This table gives calculated density of states near the Fermi level, volume per atom and formation energy for 9 crystals of four elements. The method is PBEsol, and the calculations were done in VASP 6.6.1.

```
crystal              DOS within 0.2 eV of the Fermi level (states/eV per atom)  volume per atom (Å³)  formation energy (eV/atom)
Li2Ga2HgAs (P3m1)                                                        0.188                 18.75                       -0.29
FeNiSbBr (P3m1)                                                          1.288                 17.36                        0.12
Ni2Pt2WMo3 (Pmm2)                                                        0.803                 13.97                       -0.17
La2PtSiO6 (R-3)                                                          0.774                 11.97                       -2.50
Al2W2BC (Amm2)                                                           0.332                 11.35                        0.15
Hf2Nb2AlN5 (I4/mmm)                                                      0.306                 10.50                       -1.50
ZrTi2NbN4 (P2/m)                                                         0.412                 10.23                       -1.75
Nb3CrMoN5 (P3m1)                                                         0.443                  9.99                       -1.02
CrW2MoC4 (Pmm2)                                                          0.219                  9.79                       -0.15
```

Knowing the volume per atom of a crystal here says little about its formation energy. Among these crystals, Al2W2BC has the highest formation energy (0.15 eV/atom) and La2PtSiO6 the lowest formation energy (-2.50 eV/atom).